Computed densities of states near the Fermi level for crystals of three elements

Listed here are densities of states near the Fermi level for 8 crystals of three elements. The values were obtained from calculations with LAK in VASP 6.6.1. The calculations were performed on structures relaxed in advance with PBE+D3(BJ). The mean atomic mass was obtained from the formula, not from the calculations.

```
crystal    structure  mean atomic mass (u)  DOS within 0.2 eV of the Fermi level (states/eV per atom)
WPI            P-6m2                 113.9                                                       0.52
TaPtTe4         P2/m                 147.7                                                       0.55
MoAsF          P-6m2                  63.3                                                       0.66
Cr4Te3Se        P4mm                  83.7                                                       0.42
CuSnO2          I4mm                  53.6                                                       0.38
VPtS4           P2/m                  62.4                                                       0.40
Tl2BiSb       P4/mmm                 184.9                                                       0.39
Zr3Te2Se4      P-3m1                  93.9                                                       0.20
```

The highest density of states near the Fermi level in the table is found for MoAsF (0.66 states/eV per atom), the lowest for Zr3Te2Se4 (0.20 states/eV per atom). Across the table, the density of states near the Fermi level shows no clear dependence on the mean atomic mass. A similar mean atomic mass, 63.3 u for MoAsF and 62.4 u for VPtS4, is accompanied by a clearly different density of states near the Fermi level: 0.66 states/eV per atom and 0.40 states/eV per atom respectively.